## Sommerfeld coefficient and maximum lasting d-shell moment of crystals that contain tungsten

With PBEsol+DMFT in w2dynamics, the Sommerfeld coefficient and maximum lasting d-shell moment were calculated for 11 crystals that contain tungsten. The results are listed in the table. A separate method, r2SCAN, was used earlier to relax the structures. The DMFT results are for the paramagnetic state at 600 K.

```
crystal,Sommerfeld coefficient γ (mJ/(K²·mol of atoms)),max. lasting moment of a d shell (μB)
V2W3C5 (P-6m2),1.41,0.227
NbAl5AgW2 (Fmm2),1.59,0.143
TaWMo4 (Cmmm),1.25,0.050
TaWMoN3 (R3),1.27,0.117
WMoN (Imma),1.26,0.055
RuWO4 (Cmmm),1.63,0.291
W2MoSi6 (Fmmm),0.17,0.000
Sr4WMoO8 (Cmmm),3.15,1.746
Ti2TaWSi4 (Pmm2),1.21,0.124
RuW (Cmmm),1.17,0.016
WMoSiGe3 (Amm2),0.30,0.041
```

At the top of the range in maximum lasting d-shell moment stands Sr4WMoO8, with 1.746 μB. At the bottom stands W2MoSi6, with 0.000 μB. A tendency is seen between maximum lasting d-shell moment and Sommerfeld coefficient. Where the maximum lasting d-shell moment is larger, the Sommerfeld coefficient is mostly larger too. One exception is Ti2TaWSi4 compared with WMoN: Ti2TaWSi4 has the larger maximum lasting d-shell moment of the two (0.124 μB against 0.055 μB), yet its Sommerfeld coefficient is smaller (1.21 mJ/(K²·mol of atoms) against 1.26 mJ/(K²·mol of atoms)).